**Crystals of space group P4_2/mcm: band gap, lattice parameter a and density**

This file covers 6 crystals of space group P4_2/mcm. Their band gap, lattice parameter a and density are results of calculations with PBEsol in Quantum ESPRESSO, not measured values. The mean atomic mass is determined by the formula and is therefore independent of the method used.

| crystal | band gap (eV) | a (Å) | density (g/cm³) | mean atomic mass (u) |
|---|---|---|---|---|
| K2TiAg2Te4 | 0.781 | 6.2801 | 4.976 | 94.7 |
| Cs2TiAg2S4 | 1.448 | 5.9321 | 4.570 | 73.1 |
| BaRu2PbO6 | 0.000 | 5.5946 | 8.608 | 64.3 |
| Cs2TiAg2Te4 | 0.876 | 6.4289 | 5.588 | 115.5 |
| Y2O3 | 0.536 | 5.3073 | 4.806 | 45.2 |
| KSbF6 | 4.987 | 5.2561 | 3.360 | 34.4 |

The lattice parameter a and the mean atomic mass place the crystals in an identical order. Separating the 3 crystals that contain titanium from the others gives mean values of the lattice parameter a of 6.2137 Å and 5.3860 Å, respectively. Within the table, the lattice parameter a is largest for Cs2TiAg2Te4, at 6.4289 Å, and smallest for KSbF6, at 5.2561 Å.